Computed density, volume per atom and formation energy for a set of crystals that contain niobium

This table gives density, volume per atom and formation energy for 15 crystals that contain niobium. The values are not measured. They were calculated with SCAN+rVV10, using VASP.

| crystal | structure | density (g/cm³) | volume per atom (Å³) | formation energy (eV/atom) |
|---|---|---|---|---|
| NaNbO3 | P4mm | 4.413 | 12.335 | -2.823 |
| KNbO3 | P4mm | 4.664 | 12.818 | -2.894 |
| LiNbSe3 | R3c | 5.071 | 22.055 | -0.876 |
| CsNbO3 | P4mm | 5.141 | 17.690 | -2.789 |
| Ti5NbC3 | P31m | 5.146 | 13.203 | -0.718 |
| NbAl5Ni2 | I4/mmm | 5.262 | 13.617 | -0.612 |
| NbMoSi4 | P4/mmm | 6.004 | 13.884 | -0.447 |
| NbV5C3 | P31m | 6.297 | 11.241 | -0.547 |
| NbAl5Pt2 | I4/mmm | 8.550 | 15.003 | -0.798 |
| NbAl5Ir2 | I4/mmm | 8.715 | 14.582 | -0.812 |
| Hf5NbC3 | P31m | 12.083 | 15.596 | -0.708 |
| MgNbPt2 | P4/mmm | 13.819 | 15.242 | -0.968 |
| Ta5NbC3 | P31m | 14.004 | 13.619 | -0.627 |
| Ta3Nb | Fm-3m | 15.047 | 17.539 | 0.000 |
| TaNb2W5 | I4/mmm | 16.438 | 16.239 | -0.080 |

The table shows a tendency for the formation energy to increase with the density. Some crystals do not fit this tendency. MgNbPt2 and NbAl5Ni2 do not follow this tendency. MgNbPt2 has the higher density (13.819 g/cm³ against 5.262 g/cm³), but its formation energy is lower (-0.968 eV/atom against -0.612 eV/atom). For CsNbO3 and Ti5NbC3, the density is 5.141 g/cm³ and 5.146 g/cm³, respectively, which is nearly the same. The formation energy is -2.789 eV/atom and -0.718 eV/atom, which is clearly different. Averaged over the 3 crystals that contain oxygen, the formation energy is -2.835 eV/atom. Averaged over the rest, it is -0.599 eV/atom.